## Mean nearest-neighbour distance and minimum direct gap computed for crystals that contain copper

The table lists the mean nearest-neighbour distance and minimum direct gap of 8 crystals that contain copper, as calculated with SG4 in VASP. Mean atomic masses are taken from the chemical formula and are not results of the calculations.

```json
[
  {"crystal": "Cu2ZnSnS4 (I-4)", "mean nearest-neighbour distance (Å)": 2.2998, "minimum direct gap (eV)": 0.2, "mean atomic mass (u)": 54.9},
  {"crystal": "MgCu2GeSe4 (I-4)", "mean nearest-neighbour distance (Å)": 2.4071, "minimum direct gap (eV)": 0.2, "mean atomic mass (u)": 67.5},
  {"crystal": "AlCuS2 (Pmn2_1)", "mean nearest-neighbour distance (Å)": 2.2159, "minimum direct gap (eV)": 0.4, "mean atomic mass (u)": 38.7},
  {"crystal": "CoCuO2 (R-3m)", "mean nearest-neighbour distance (Å)": 1.8559, "minimum direct gap (eV)": 0.7, "mean atomic mass (u)": 38.6},
  {"crystal": "Al2CuAgTe4 (I-4)", "mean nearest-neighbour distance (Å)": 2.5991, "minimum direct gap (eV)": 1.1, "mean atomic mass (u)": 92.0},
  {"crystal": "ScCuSe2 (I-42d)", "mean nearest-neighbour distance (Å)": 2.4462, "minimum direct gap (eV)": 1.3, "mean atomic mass (u)": 66.6},
  {"crystal": "AlCuSeS (I2_12_12_1)", "mean nearest-neighbour distance (Å)": 2.2989, "minimum direct gap (eV)": 1.3, "mean atomic mass (u)": 50.4},
  {"crystal": "Cu2SiS3 (Cmc2_1)", "mean nearest-neighbour distance (Å)": 2.1626, "minimum direct gap (eV)": 1.5, "mean atomic mass (u)": 41.9}
]
```

The mean nearest-neighbour distance mostly increases along with the mean atomic mass. An exception is MgCu2GeSe4: its mean atomic mass is higher than that of ScCuSe2 (67.5 u against 66.6 u), yet its mean nearest-neighbour distance is smaller (2.4071 Å against 2.4462 Å). Al2CuAgTe4 has the largest mean nearest-neighbour distance of the table, 2.5991 Å, and CoCuO2 the smallest, 1.8559 Å.